The table holds calculated maximum atomic spin moment and density of states near the Fermi level for 17 crystals that contain iron. The method was WC, and the program was SIESTA 5.4.2. Before these calculations, the structures had been relaxed with PBE.

```
crystal     structure  max. spin moment of an atom (μB)  DOS within 0.2 eV of the Fermi level (states/eV per atom)
NbFePb2O6      P4/mmm                               3.6                                                      0.240
BaHfFe2O6         R32                               3.3                                                      0.497
LaFeO3           R-3c                               3.0                                                      0.524
CaHfFe2O6         R32                               2.8                                                      0.527
HfFe2PbO6         R32                               3.2                                                      0.556
FeCo        CsCl type                               2.8                                                      0.661
MnFe2CoNi2       P2/m                               3.2                                                      0.723
ZnFeNiSn         P4mm                               2.5                                                      0.780
Fe3Pd            Cmmm                               2.8                                                      0.792
Fe5CuPt2         Cmmm                               2.8                                                      0.799
Fe5NiPt2         Cmmm                               2.8                                                      0.848
Fe3Ni4           C2/m                               2.7                                                      0.951
Fe4Ni2Cu         R-3m                               2.8                                                      1.040
Fe4CoNi2         R-3m                               2.8                                                      1.137
Fe5Pt2Os         Cmmm                               2.7                                                      1.247
Fe5Pt2Ru         Cmmm                               2.8                                                      1.345
FeCoNiRe         Pmmm                               0.8                                                      1.356
```

FeCoNiRe has the highest density of states near the Fermi level in the table, 1.356 states/eV per atom. The lowest density of states near the Fermi level belongs to NbFePb2O6, with 0.240 states/eV per atom. There is a trend. A higher density of states near the Fermi level tends to go with a smaller maximum atomic spin moment. Compare Fe5Pt2Ru and ZnFeNiSn. The density of states near the Fermi level is higher for Fe5Pt2Ru, 1.345 states/eV per atom against 0.780 states/eV per atom. Still, the maximum atomic spin moment of Fe5Pt2Ru is larger, 2.8 μB against 2.5 μB. Split the table in two. The 5 crystals that contain oxygen have a mean density of states near the Fermi level of 0.469 states/eV per atom. The rest have 0.973 states/eV per atom. Fe5Pt2Ru and FeCoNiRe are almost alike in density of states near the Fermi level, with 1.345 states/eV per atom and 1.356 states/eV per atom. In maximum atomic spin moment they are clearly apart, with 2.8 μB and 0.8 μB.